The minimum optical phonon frequency, elastic constant C44, birefringence and maximum zone-centre phonon frequency without LO shift of crystals that contain hydrogen

For 7 crystals that contain hydrogen, the minimum optical phonon frequency, elastic constant C44, birefringence and maximum zone-centre phonon frequency without LO shift were calculated with PBEsol using VASP 6.6.1, and the results are collected in the following table.

| crystal | structure | min. optical phonon at Γ (cm⁻¹) | C44 (GPa) | birefringence, extraordinary less ordinary index | max. phonon at Γ, no LO shift (cm⁻¹) |
|---|---|---|---|---|---|
| RbKH2 | P4/mmm | 43.6 | 5.1 | 0.00 | 766.02 |
| Rb4HCl3 | P4/mmm | 27.6 | 5.4 | 0.00 | 531.02 |
| CsRbH2 | P4/mmm | 28.7 | 5.7 | -0.01 | 716.08 |
| SrMgFeH6 | F-43m | 134.8 | 11.5 | 0.00 | 1755.02 |
| Na2PtH6 | Fm-3m | 139.7 | 18.2 | 0.00 | 2116.11 |
| Na2ScH4ClO4 | P4/nmm | 66.7 | 20.3 | -0.04 | 3497.03 |
| SrH2 | fluorite | 627.3 | 25.6 | 0.00 | 858.78 |

In most cases, a crystal with a higher elastic constant C44 also has a higher minimum optical phonon frequency. Against this trend, Rb4HCl3 has a higher elastic constant C44 than RbKH2 (5.4 GPa and 5.1 GPa), but a minimum optical phonon frequency that is lower, 27.6 cm⁻¹ as opposed to 43.6 cm⁻¹.